## Band gap and density in crystals of space group C2/m that contain oxygen

The table lists the band gap and density of 9 crystals of space group C2/m that contain oxygen, calculated with r2SCAN in the unnamed plane-wave code.

| crystal | band gap (eV) | density (g/cm³) |
|---|---|---|
| Ta3WO8 | 0.0 | 10.244 |
| Nb3WO8 | 0.0 | 7.055 |
| Ba2YTaO6 | 4.1 | 7.048 |
| Ce3ZrO8 | 2.2 | 6.926 |
| Ba3IrO6 | 0.5 | 6.914 |
| ScGa4In3O12 | 2.6 | 6.272 |
| V3WO8 | 0.0 | 6.231 |
| LiCu7O4 | 1.1 | 5.652 |
| Cs2CuAgO2 | 1.4 | 4.638 |

In this set, band gap and density do not appear to be related in any clear way. For the 3 crystals that contain tungsten, the density averages 7.843 g/cm³. The other crystals average 6.242 g/cm³.